The values of band gaps shown here for 15 crystals that contain tungsten were obtained from calculations with WC, run in GPAW. All crystals were first relaxed with PBE+D3(BJ), and the calculations were then performed on the relaxed structures. The mean atomic mass depends only on the formula of a crystal and is therefore not part of the calculated results.

| crystal | mean atomic mass (u) | band gap (eV) |
|---|---|---|
| WMoSe4 (P-6m2) | 99.3 | 0.757 |
| W4SeS7 (Cm) | 86.6 | 0.812 |
| TaNbW2Se4S4 (P-6m2) | 90.5 | 0.000 |
| W4TeS7 (Cm) | 90.6 | 0.868 |
| ReW3S8 (P-6m2) | 82.9 | 0.000 |
| NbW3Te2Se6 (Pm) | 114.5 | 0.000 |
| WMoTeSe3 (P3m1) | 107.4 | 0.603 |
| WTeSe (R3m) | 130.1 | 0.713 |
| WMo3S8 (P-6m2) | 60.7 | 0.726 |
| TaWSe2S2 (P-6m2) | 97.8 | 0.000 |
| WMoP2I2 (P-6m2) | 99.3 | 0.000 |
| W2Se3S (P3m1) | 106.1 | 0.765 |
| WMoSe2S2 (P3m1) | 83.6 | 0.572 |
| W2Se3S (P-3m1) | 106.1 | 0.526 |
| WSeS (R3m) | 98.3 | 0.781 |

No clear connection between band gap and mean atomic mass can be seen among these crystals.